Here we collect 10 bismuth-doped crystals and their substitution energy and distance to the site's neighbours. Every value was calculated with PBE+D3(BJ), using VASP 6.6.1.

| crystal | crystal structure | defect | substitution energy (eV) | mean distance to neighbours (Å) |
|---|---|---|---|---|
| PtTe2 | CdI2 type | Bi-doped, cell of 27 atoms | 0.139 | 2.78 |
| HfPtSnSe6 | P3m1 | Bi-doped, cell of 36 atoms | 0.825 | 2.84 |
| GeSnSe4 | P-3m1 | Bi-doped, cell of 24 atoms | 0.964 | 2.83 |
| PtSnS4 | P-3m1 | Bi-doped, +2% biaxial strain in the (0001) plane, cell of 24 atoms | 1.219 | 2.71 |
| ZrTe2 | CdI2 type | Bi-doped, −0.75% biaxial strain in the (0001) plane, cell of 27 atoms | 1.346 | 3.02 |
| PbI2 | CdI2 type | Bi-doped, −0.75% biaxial strain in the (0001) plane, cell of 27 atoms | 1.856 | 3.17 |
| Zr2HfSeS5 | P3m1 | Bi-doped, cell of 36 atoms | 2.209 | 3.11 |
| ZrW3S8 | P-6m2 | Bi-doped, cell of 36 atoms | 2.883 | 2.89 |
| NbMoSe4 | P-6m2 | Bi-doped, cell of 24 atoms | 4.206 | 2.78 |
| WMoS4 | P-6m2 | Bi-doped, cell of 24 atoms | 6.279 | 2.62 |

Sorting by substitution energy does not bring the distance to the site's neighbours into any recognisable order. If we split the table, the 3 crystals that contain platinum average 0.728 eV in substitution energy, and the remaining ones 2.820 eV. In terms of substitution energy, Bi-doped PtTe2 sits at the low end with 0.139 eV and Bi-doped WMoS4 at the high end with 6.279 eV.